### Table of band gap, density and mean nearest-neighbour distance for crystals of four elements

This entry records band gap, density and mean nearest-neighbour distance of 14 crystals of four elements. The values were calculated with HSE06, using the unnamed code. The mean atomic mass was not calculated but followed from the formula.

| crystal | band gap (eV) | mean atomic mass (u) | density (g/cm³) | mean nearest-neighbour distance (Å) |
|---|---|---|---|---|
| TiTa2NbN4 (Pmm2) | 0.00 | 69.84 | 11.1 | 2.19 |
| AgAuPdSn2 (P3m1) | 0.00 | 129.74 | 10.4 | 2.75 |
| ZrHfCN (R3m) | 0.00 | 73.93 | 10.0 | 2.29 |
| GaNi4Sn2Sb (I4/mmm) | 0.00 | 82.96 | 8.2 | 2.49 |
| HfTi2AlN (Cmcm) | 0.00 | 63.04 | 7.1 | 2.25 |
| SrCu4PbO4 (I-4m2) | 2.45 | 61.30 | 6.8 | 1.96 |
| Ba2ZrSnO6 (Fm-3m) | 5.94 | 58.06 | 6.7 | 2.24 |
| ZnCu2GeTe4 (I-4) | 0.69 | 96.94 | 5.8 | 2.60 |
| LaYV2O8 (I-4) | 4.53 | 38.14 | 5.0 | 1.83 |
| La2TaNbS8 (C2) | 1.29 | 67.35 | 4.8 | 2.45 |
| YSc2Cu3O6 (C2/m) | 3.67 | 38.79 | 4.7 | 1.91 |
| Ga2In2AsP3 (Pmm2) | 1.37 | 67.12 | 4.7 | 2.44 |
| Al3AgAs2Te2 (P-4m2) | 1.57 | 74.23 | 4.6 | 2.56 |
| SrCa5Li3Pt3 (Cm) | 0.00 | 74.51 | 4.3 | 2.78 |

On the whole, a larger band gap went with a lower mean atomic mass in this table. The comparison of Al3AgAs2Te2 with HfTi2AlN ran the other way. With 1.57 eV against 0.00 eV, Al3AgAs2Te2 had the larger band gap, yet its mean atomic mass of 74.23 u was higher than the 63.04 u of HfTi2AlN. ZnCu2GeTe4 and TiTa2NbN4 were a further exception: ZnCu2GeTe4 had the larger band gap (0.69 eV against 0.00 eV), yet its mean atomic mass was higher than that of TiTa2NbN4 (96.94 u against 69.84 u). Of the crystals listed, 4 contain oxygen. Their mean band gap was 4.15 eV, that of the others 0.49 eV.